# Crystals that contain sodium: maximum atomic spin moment and band gap on the k-point mesh

For 13 crystals that contain sodium, the table gives the maximum atomic spin moment and band gap on the k-point mesh as calculated with r2SCAN in VASP 6.6.1. The geometries come from an earlier relaxation with PBE+U. Zero stands for any gap under 0.1 eV. Unlike the other columns, the mean atomic mass is fixed by the chemical formula.

| crystal | structure | mean atomic mass (u) | max. spin moment of an atom (μB) | gap on the k-point mesh (eV) |
|---|---|---|---|---|
| NaMnPbO4 | Cmcm | 50 | 1.76 | 0.7 |
| NaTaCoO4 | P4_322 | 47 | 2.67 | 2.0 |
| RbNaCoO2 | C2/c | 40 | 2.57 | 0.8 |
| NaNi2AgF7 | C2/c | 35 | 1.82 | 0.1 |
| Na2V3SbO8 | C2/m | 32 | 1.82 | 0.6 |
| Na2VCdF7 | Imma | 31 | 1.85 | 1.0 |
| NaMnGeO4 | Cmcm | 31 | 3.77 | 0.0 |
| NaTiNiO4 | Imma | 28 | 0.99 | 0.5 |
| Na4Fe3O6 | C2/m | 27 | 3.52 | 0.8 |
| Na3V6O13 | C2/m | 26 | 1.52 | 0.0 |
| KNa3MnO4 | P-1 | 25 | 2.82 | 1.0 |
| Na2AlFeF7 | Imma | 24 | 3.70 | 1.2 |
| Na14MnCoO9 | P3 | 23 | 4.38 | 0.4 |

Mean band gap on the k-point mesh: 1.1 eV for the 3 crystals that contain cobalt, 0.6 eV for the rest. No clear connection between the band gap on the k-point mesh and the maximum atomic spin moment can be seen here.